We start from a table of 18 crystals that contain ruthenium. The columns give the densities of states near the Fermi level, which were obtained from LDA calculations run in VASP. Keep in mind that the geometries come from an earlier relaxation with PBE. The mean atomic mass listed here follows from the formula and does not depend on the calculations.

```json
[
  {"crystal": "AgPtRu4 (P4/mmm)", "mean atomic mass (u)": 117.9, "DOS within 0.2 eV of the Fermi level (states/eV per atom)": 2.08},
  {"crystal": "TiCo3Ru3Mo (Pm)", "mean atomic mass (u)": 78.0, "DOS within 0.2 eV of the Fermi level (states/eV per atom)": 1.21},
  {"crystal": "CuRu2 (I4/mcm)", "mean atomic mass (u)": 88.6, "DOS within 0.2 eV of the Fermi level (states/eV per atom)": 1.14},
  {"crystal": "TaCo3Ru3Mo (Pm)", "mean atomic mass (u)": 94.6, "DOS within 0.2 eV of the Fermi level (states/eV per atom)": 0.95},
  {"crystal": "RuBiO3 (R3c)", "mean atomic mass (u)": 71.6, "DOS within 0.2 eV of the Fermi level (states/eV per atom)": 0.70},
  {"crystal": "PdPtRu2Si2 (P-6m2)", "mean atomic mass (u)": 93.3, "DOS within 0.2 eV of the Fermi level (states/eV per atom)": 0.68},
  {"crystal": "Sc2Ni3Ru3C2 (P-4m2)", "mean atomic mass (u)": 59.3, "DOS within 0.2 eV of the Fermi level (states/eV per atom)": 0.65},
  {"crystal": "Ba2VRuO6 (P4/mmm)", "mean atomic mass (u)": 52.3, "DOS within 0.2 eV of the Fermi level (states/eV per atom)": 0.47},
  {"crystal": "Pt2RuTe6 (C2/m)", "mean atomic mass (u)": 139.6, "DOS within 0.2 eV of the Fermi level (states/eV per atom)": 0.46},
  {"crystal": "Al3Cu3Ru2 (P-6m2)", "mean atomic mass (u)": 59.2, "DOS within 0.2 eV of the Fermi level (states/eV per atom)": 0.45},
  {"crystal": "Al2RuB6 (R-3m)", "mean atomic mass (u)": 24.4, "DOS within 0.2 eV of the Fermi level (states/eV per atom)": 0.44},
  {"crystal": "NbRuPb2O6 (I4/m)", "mean atomic mass (u)": 70.4, "DOS within 0.2 eV of the Fermi level (states/eV per atom)": 0.39},
  {"crystal": "La2AlRuO6 (P4/mmm)", "mean atomic mass (u)": 50.2, "DOS within 0.2 eV of the Fermi level (states/eV per atom)": 0.38},
  {"crystal": "Nb3Ru2N5 (R-3m)", "mean atomic mass (u)": 55.1, "DOS within 0.2 eV of the Fermi level (states/eV per atom)": 0.34},
  {"crystal": "Al3Ru2 (I4/mmm)", "mean atomic mass (u)": 56.6, "DOS within 0.2 eV of the Fermi level (states/eV per atom)": 0.27},
  {"crystal": "Sr2TiRuS6 (I4/m)", "mean atomic mass (u)": 51.7, "DOS within 0.2 eV of the Fermi level (states/eV per atom)": 0.24},
  {"crystal": "Ni3RuSi4 (Pm)", "mean atomic mass (u)": 48.7, "DOS within 0.2 eV of the Fermi level (states/eV per atom)": 0.23},
  {"crystal": "Ru2B3 (P6_3/mmc)", "mean atomic mass (u)": 46.9, "DOS within 0.2 eV of the Fermi level (states/eV per atom)": 0.20}
]
```

The highest density of states near the Fermi level in the table belongs to AgPtRu4 (2.08 states/eV per atom). The lowest belongs to Ru2B3 (0.20 states/eV per atom). There is a clear tendency here: where the mean atomic mass is higher, the density of states near the Fermi level is usually higher too.

An exception appears with Pt2RuTe6 and TiCo3Ru3Mo. Although Pt2RuTe6 has the higher mean atomic mass (139.6 u against 78.0 u), its density of states near the Fermi level of 0.46 states/eV per atom is lower than the 1.21 states/eV per atom of TiCo3Ru3Mo. NbRuPb2O6 and Ba2VRuO6 also go against the tendency. The mean atomic mass of NbRuPb2O6 is higher (70.4 u versus 52.3 u), and still the density of states near the Fermi level of NbRuPb2O6, at 0.39 states/eV per atom, is lower than that of Ba2VRuO6, at 0.47 states/eV per atom.